The following table covers 6 films with (11-20) faces that contain oxygen. It shows their calculated minimum direct gap, electron affinity and surface energy, obtained with r2SCAN in the unnamed plane-wave code.

| crystal | crystal structure | film | minimum direct gap (eV) | electron affinity (eV) | surface energy (J/m²) |
|---|---|---|---|---|---|
| TiO2(11-20) | P6_222 | 9.5 Å | 3.4 | 4.16 | 0.702 |
| CuScO2(11-20) | R-3m | 9.6 Å | 2.6 | 1.69 | 1.192 |
| La2O3(11-20) | P-3m1 | 5.9 Å | 2.9 | 1.00 | 1.203 |
| Mg2ZnCdO4(11-20) | P3m1 | 5.0 Å | 2.2 | 3.53 | 1.207 |
| In2O3(11-20) | R-3c | 8.3 Å | 1.1 | 5.68 | 1.505 |
| CoAgO2(11-20) | R-3m | 7.1 Å | 0.3 | 4.47 | 1.698 |

Sorting the rows by minimum direct gap reveals a pattern. Crystals whose minimum direct gap is larger tend to have a surface energy that is lower, though not in every case. The tendency does not hold everywhere. Take La2O3(11-20) and CuScO2(11-20). The minimum direct gap of La2O3(11-20) is 2.9 eV and that of CuScO2(11-20) is 2.6 eV, so La2O3(11-20) has the larger minimum direct gap. Even so, the surface energy of La2O3(11-20) is higher than that of CuScO2(11-20), 1.203 J/m² compared with 1.192 J/m². For the minimum direct gap, the two ends of the range are TiO2(11-20) and CoAgO2(11-20). TiO2(11-20) sits at the top with 3.4 eV, and CoAgO2(11-20) sits at the bottom with 0.3 eV.